Here are bulk modulus, Poisson's ratio and Young's modulus for 15 crystals that contain oxygen. None of these are measured. They were calculated with MACE-MPA-0 in MACE. Mean atomic mass comes from the formula alone. No calculation is needed.

| crystal | structure | mean atomic mass (u) | bulk modulus (GPa) | Poisson's ratio | Young's modulus (GPa) |
|---|---|---|---|---|---|
| Ba2ZrSnO6 | Fm-3m | 58 | 140.7 | 0.25 | 209.23 |
| Sr2ZrTiO6 | Amm2 | 41 | 122.9 | 0.33 | 124.23 |
| ZrNbPb2O6 | P4/m | 69 | 146.9 | 0.35 | 133.62 |
| Cs2NaCuO2 | C2/m | 64 | 14.7 | 0.33 | 14.78 |
| IrRuO4 | P2_1/c | 60 | 270.4 | 0.31 | 310.52 |
| Mg2ZnCdW4O16 | C2 | 51 | 121.8 | 0.31 | 136.54 |
| Ti3Ag2P6TeO24 | R3 | 29 | 81.1 | 0.29 | 103.19 |
| K2NbSbO6 | Fm-3m | 39 | 148.9 | 0.21 | 262.31 |
| HfZnO3 | R-3 | 58 | 153.1 | 0.42 | 70.52 |
| HfSi2GeO8 | Pmm2 | 36 | 234.3 | 0.26 | 334.92 |
| HfNbGe2O8 | C222 | 45 | 134.5 | 0.35 | 120.16 |
| ZrTaPb2O6 | Fm-3m | 78 | 152.4 | 0.34 | 146.30 |
| TiSi2GeO8 | P-1 | 25 | 240.6 | 0.23 | 387.24 |
| ZrSi2GeO8 | P-1 | 29 | 226.2 | 0.25 | 336.42 |
| LaLu2YO6 | Pmn2_1 | 67 | 144.6 | 0.29 | 180.43 |

The Poisson's ratio ranges from 0.21 for K2NbSbO6 to 0.42 for HfZnO3. As a rule, a higher Young's modulus comes with a lower Poisson's ratio. The rule is not strict. The tendency does not hold for ZrTaPb2O6 and Ti3Ag2P6TeO24. The Young's modulus is 146.30 GPa for ZrTaPb2O6 and 103.19 GPa for Ti3Ag2P6TeO24. The Poisson's ratio is 0.34 for ZrTaPb2O6 and 0.29 for Ti3Ag2P6TeO24, so higher for ZrTaPb2O6. For the 3 crystals that contain silicon, the mean Poisson's ratio comes to 0.25. For all other crystals, it comes to 0.32.